**Results for crystals that contain thorium: Fermi velocity and formation energy**

We calculated the Fermi velocity and formation energy of 9 crystals that contain thorium with PBEsol, using the unnamed plane-wave code. The results are collected in the table.

```
crystal  structure  mean Fermi velocity (×10⁵ m/s)  formation energy (eV/atom)
ThDy     CsCl type                            1.49                       0.098
ThY      CsCl type                            3.50                       0.151
ThLa     CsCl type                            3.57                       0.219
ThSi     NiAs type                            3.73                      -0.320
ThPb      I4_1/amd                            3.87                      -0.275
ThAg2       P6/mmm                            4.28                      -0.184
ThAl2       P6/mmm                            4.34                      -0.418
ThGa          R-3m                            5.18                      -0.215
ThSb     rock salt                            6.03                      -0.904
```

The formation energy ranges from -0.904 eV/atom for ThSb to 0.219 eV/atom for ThLa. As a rule, the Fermi velocity is lower where the formation energy is higher, though the rule is not strict. The tendency does not hold for ThLa and ThDy. With 0.219 eV/atom against 0.098 eV/atom, ThLa has the higher formation energy, but with 3.57 ×10⁵ m/s against 1.49 ×10⁵ m/s, its Fermi velocity is higher.